The mean nearest-neighbour distance, density and formation energy of 15 crystals of space group Cm were calculated with AM05. The program was SIESTA. The results are in the table. Unlike the other values, the mean atomic mass follows directly from the formula.

| crystal | mean nearest-neighbour distance (Å) | density (g/cm³) | formation energy (eV/atom) | mean atomic mass (u) |
|---|---|---|---|---|
| Bi3P | 2.84 | 9.05 | 0.0931 | 164 |
| Cd3TeSeS | 2.61 | 5.39 | -0.4981 | 96 |
| Cu6Te5Se | 2.52 | 6.49 | 0.1483 | 92 |
| Ti2Tl2AsPSe10 | 2.46 | 5.00 | -0.5435 | 88 |
| MnHgS2 | 2.40 | 5.82 | -0.3322 | 80 |
| In5AsP4 | 2.57 | 4.84 | -0.2163 | 77 |
| AlGa3SbAs3 | 2.49 | 4.89 | -0.2852 | 73 |
| Ga4SbAsP2 | 2.43 | 4.81 | -0.2617 | 67 |
| ZnCd3S4 | 2.44 | 4.64 | -0.6346 | 66 |
| MnCdS2 | 2.40 | 4.25 | -0.5031 | 58 |
| Al6GaAs6P | 2.45 | 3.69 | -0.4235 | 51 |
| MnZnS2 | 2.32 | 3.84 | -0.5834 | 46 |
| Al2GaIn3N6 | 1.97 | 5.78 | -0.5286 | 46 |
| AlGa2InO6 | 1.87 | 5.51 | -2.0079 | 38 |
| MgZn2O3 | 1.98 | 4.68 | -1.8008 | 34 |

The mean nearest-neighbour distance and the mean atomic mass mostly rise together. A crystal with a larger mean nearest-neighbour distance usually has a higher mean atomic mass. The trend has exceptions. One is Al6GaAs6P. Its mean nearest-neighbour distance is 2.45 Å, above the 2.40 Å of MnHgS2. But its mean atomic mass, 51 u, is lower than the 80 u of MnHgS2.